## Calculated band gap, lattice parameter c and volume per atom for crystals of space group I4mm that contain oxygen

Listed here are 10 crystals of space group I4mm that contain oxygen, each with its band gap, lattice parameter c and volume per atom as calculated in SIESTA at the revPBE level.

| crystal | band gap (eV) | c (Å) | volume per atom (Å³) |
|---|---|---|---|
| TaNbO5 | 1.2 | 9.620 | 19.4 |
| NbMoO5 | 0.0 | 9.368 | 18.8 |
| HfMoO5 | 0.9 | 9.691 | 19.8 |
| WSnO5 | 1.5 | 9.456 | 19.7 |
| VWO5 | 0.0 | 9.001 | 17.1 |
| SrZnOsO4 | 0.0 | 12.855 | 13.6 |
| HfWO5 | 1.5 | 9.696 | 19.9 |
| SrTaZnO4 | 0.0 | 13.169 | 14.7 |
| VMoO5 | 0.0 | 8.961 | 16.9 |
| TiWO5 | 0.7 | 9.307 | 18.0 |

SrTaZnO4 shows the largest lattice parameter c in this set, 13.169 Å, and VMoO5 the smallest, 8.961 Å. In this table the band gap and the lattice parameter c show no clear relation to each other.